Data set on crystals that contain lead, with volume per atom, maximum zone-centre phonon frequency without LO shift, density of states near the Fermi level and minimum optical phonon frequency

For 9 crystals that contain lead, volume per atom, maximum zone-centre phonon frequency without LO shift, density of states near the Fermi level and minimum optical phonon frequency were calculated with LDA in SIESTA and are given in the table.

```
crystal	structure	volume per atom (Å³)	max. phonon at Γ, no LO shift (cm⁻¹)	DOS within 0.2 eV of the Fermi level (states/eV per atom)	min. optical phonon at Γ (cm⁻¹)
GeSnPb2	P-4m2	34.345	181.0	0.19	23
Pb2NCl	P-4m2	24.848	402.3	0.49	-71
CuPbTeS	R3m	23.636	334.0	0.56	24
MgPbSeC	R3m	22.517	512.1	0.27	75
NaLi2Pb	Heusler	19.928	300.9	0.40	141
Ti3Pb2S2	R-3m	19.805	447.5	0.77	59
Li2MgPb	Heusler	18.485	342.6	0.23	141
AgPbB	P6_3/mmc	18.364	516.8	0.20	-227
Li2CuPb	F-43m	15.575	390.1	0.25	142
```

In this set, volume per atom and density of states near the Fermi level appeared unrelated. In density of states near the Fermi level, the table spanned 0.19 states/eV per atom (GeSnPb2) to 0.77 states/eV per atom (Ti3Pb2S2). Measured volumes are usually slightly larger than those from LDA, so the calculated densities are slightly too high. In the table of phonon frequencies, a negative entry marked an imaginary frequency, which showed that the structure was not stable in this form.